### Computed density of states near the Fermi level, maximum shift of a host atom and outward shift of the neighbours for a set of point defects in crystals that contain ruthenium

The table lists the density of states near the Fermi level, maximum shift of a host atom and outward shift of the neighbours of 9 point defects in crystals that contain ruthenium. All values were calculated with PBEsol in Quantum ESPRESSO 7.5.

```
crystal    crystal structure                                     defect  DOS within 0.4 eV of the Fermi level (states/eV per atom)  max. shift of a host atom (Å)  mean outward shift of neighbours (Å)
ScRuP                  P-62m               Sc vacancy, cell of 26 atoms                                                      0.361                           0.27                                 −0.01
ZrRuP                  P-62m               Zr vacancy, cell of 26 atoms                                                      0.484                           0.37                                 −0.02
NbAlCuRu                Pmmm               Cu vacancy, cell of 31 atoms                                                      0.570                           0.08                                 −0.06
V2RuMo               Heusler               Mo vacancy, cell of 31 atoms                                                      0.642                           0.05                                 −0.05
RuO2                P4_2/mnm               Ru vacancy, cell of 23 atoms                                                      0.536                           0.23                                  0.19
SrCaRu2O6               Amm2  O vacancy (site 4 of 4), cell of 29 atoms                                                      0.654                           0.15                                 −0.04
Ru4Pb4O13              F-43m               Pb vacancy, cell of 41 atoms                                                      0.546                           0.21                                  0.04
Zr2RuC              P6_3/mmc                C vacancy, cell of 31 atoms                                                      0.664                           0.07                                  0.06
Ru                       fcc               Ru vacancy, cell of 26 atoms                                                      1.053                           0.03                                  0.03
```

Where the maximum shift of a host atom is larger, the density of states near the Fermi level is usually lower. One exception concerns the Zr vacancy in ZrRuP and the Sc vacancy in ScRuP. Of the two, the Zr vacancy in ZrRuP has the larger maximum shift of a host atom, at 0.37 Å compared with 0.27 Å. Its density of states near the Fermi level of 0.484 states/eV per atom is nevertheless higher than the 0.361 states/eV per atom found for the Sc vacancy in ScRuP. Of the crystals listed, the Zr vacancy in ZrRuP has the largest maximum shift of a host atom, at 0.37 Å. The smallest maximum shift of a host atom belongs to the Ru vacancy in Ru, at 0.03 Å.